Band gap and effective electron mass for a set of crystals that contain sulfur

Using PW91 in SIESTA, we obtain the band gap and effective electron mass of 9 crystals that contain sulfur. The table below lists the results. A relaxation with r2SCAN provides the crystal structures used here.

| crystal | band gap (eV) | electron mass (mₑ) |
|---|---|---|
| MgZn4HgSe2S4 (Cm) | 1.211 | 0.15 |
| Mg3Zn2HgSe2S4 (Cm) | 1.501 | 0.19 |
| HfSnS4 (Imma) | 0.319 | 0.19 |
| ZrHf3Sn4S16 (P2/m) | 0.307 | 0.19 |
| ZrHfSn2S8 (C2/m) | 0.297 | 0.20 |
| Mg4ZnHgSe2S4 (Cm) | 1.724 | 0.21 |
| Mg5HgSe2S4 (Cm) | 1.805 | 0.22 |
| Mg4TeS3 (Pm) | 2.127 | 0.23 |
| AlGaS3 (Cc) | 2.294 | 0.35 |

Where the band gap is larger, the effective electron mass is mostly larger too. The tendency does not hold for MgZn4HgSe2S4 and ZrHfSn2S8. With 1.211 eV against 0.297 eV, MgZn4HgSe2S4 has the larger band gap, yet its effective electron mass is smaller: 0.15 mₑ against 0.20 mₑ. The effective electron mass is largest for AlGaS3, at 0.35 mₑ, and smallest for MgZn4HgSe2S4, at 0.15 mₑ.